Table of net spin moment per atom and formation energy for crystals of space group P-6m2

For 16 crystals of space group P-6m2, the table gives the net spin moment per atom and formation energy as calculated with PBE+D3(BJ) using the unnamed plane-wave code.

| crystal | net moment per atom (μB) | formation energy (eV/atom) |
|---|---|---|
| TaReW2S8 | 0.043 | -0.8674 |
| V2WMoS8 | 0.124 | -0.9963 |
| ReWSe4 | 0.054 | -0.3200 |
| TiReS4 | 0.098 | -0.8643 |
| TiTeS | 0.039 | -0.8980 |
| ReW3Se8 | 0.035 | -0.4400 |
| ReW2MoS8 | 0.030 | -0.8289 |
| VWSe4 | 0.145 | -0.6274 |
| VReMo2S8 | 0.099 | -0.8601 |
| RuWO4 | 0.126 | -1.1118 |
| VSeS | 0.272 | -0.8422 |
| ReMo3S8 | 0.023 | -0.8584 |
| VWS4 | 0.126 | -0.9826 |
| LaVSe4 | 0.334 | -0.7355 |
| ScVTe2Se2 | 0.201 | -0.6901 |
| VFeSe2S2 | 0.356 | -0.5404 |

ReWSe4 has the highest formation energy in the table (-0.3200 eV/atom). The lowest belongs to RuWO4 (-1.1118 eV/atom). No clear link between the net spin moment per atom and the formation energy appears in these data. A mean formation energy of -0.5994 eV/atom holds for the 7 crystals that contain selenium, and one of -0.9186 eV/atom for the others.